Computed mean nearest-neighbour distance and longitudinal speed of sound for crystals that contain germanium

The mean nearest-neighbour distance and longitudinal speed of sound shown here for 9 crystals that contain germanium were not measured but calculated, with r2SCAN as implemented in GPAW 26.7.0.

| crystal | mean nearest-neighbour distance (Å) | longitudinal speed of sound (km/s) |
|---|---|---|
| GeSiC2 (P3m1) | 1.88 | 9.89 |
| CoSiGe (P4/nmm) | 2.35 | 5.92 |
| Si3Ge (Cmcm) | 2.37 | 7.58 |
| SiGe (Pmm2) | 2.39 | 6.56 |
| LiGaGe (half-Heusler) | 2.58 | 4.95 |
| SiGe (NiAs type) | 2.61 | 5.20 |
| GeSn (zinc blende) | 2.65 | 4.34 |
| LiInGe (half-Heusler) | 2.73 | 4.56 |
| LaAlGe (I4_1md) | 2.74 | 5.06 |

On the whole, the mean nearest-neighbour distance decreased as the longitudinal speed of sound increased, so that crystals with a higher longitudinal speed of sound mostly had a smaller mean nearest-neighbour distance. An exception to this tendency was LaAlGe: its longitudinal speed of sound was higher than that of GeSn (5.06 km/s against 4.34 km/s), yet its mean nearest-neighbour distance was larger (2.74 Å against 2.65 Å). Separating the 5 crystals that contain silicon from the others gave a mean longitudinal speed of sound of 7.03 km/s for the former and 4.73 km/s for the latter. The longitudinal speed of sound was highest for GeSiC2, at 9.89 km/s, and lowest for GeSn, at 4.34 km/s.